# Crystals that contain cadmium: elastic constant C13, elastic constant C33 and shear modulus

The table holds calculated elastic constant C13, elastic constant C33 and shear modulus. It covers 14 crystals that contain cadmium. The calculations used PBEsol in CP2K 2026.2.

\begin{tabular}{lrrrr}
\hline
crystal & structure & C13 (GPa) & C33 (GPa) & shear modulus (GPa) \\
\hline
HfCdN2 & P3m1 & 97.5 & 342 & 63.1 \\
CdO & P4\_2/mnm & 94.7 & 151 & 13.6 \\
CdSnO3 & R-3 & 84.5 & 161 & 43.3 \\
CdCuAgSiS4 & I-4 & 64.9 & 91 & 23.8 \\
CdHg2S3 & I-4m2 & 52.3 & 69 & 15.8 \\
AlCd2AuSe4 & I-42m & 51.9 & 73 & 17.0 \\
CdPb2S3 & P-3m1 & 50.1 & 93 & 26.2 \\
CdS & wurtzite & 44.9 & 95 & 17.2 \\
CdPbTeSe & R3m & 42.0 & 75 & 22.1 \\
LiAlCd2Se4 & I-42m & 38.1 & 55 & 16.1 \\
Cd4TeSe2S & P3m1 & 36.1 & 80 & 14.0 \\
Cd2TeSe & P3m1 & 32.2 & 74 & 14.0 \\
HgCdTe2 & R3m & 27.6 & 65 & 13.3 \\
Ca3La3Cd2 & R-3m & 16.0 & 47 & 9.4 \\
\hline
\end{tabular}

The shear modulus ranges from 9.4 GPa for Ca3La3Cd2 to 63.1 GPa for HfCdN2. The shear modulus and the elastic constant C33 tend to rise together. A higher shear modulus usually comes with a higher elastic constant C33. Compare AlCd2AuSe4 and CdO. The shear modulus of AlCd2AuSe4 is higher: 17.0 GPa against 13.6 GPa. But its elastic constant C33 is lower: 73 GPa against 151 GPa. The tendency also fails for LiAlCd2Se4 compared with Cd4TeSe2S. LiAlCd2Se4 has the higher shear modulus (16.1 GPa against 14.0 GPa). Its elastic constant C33 is nevertheless lower (55 GPa against 80 GPa).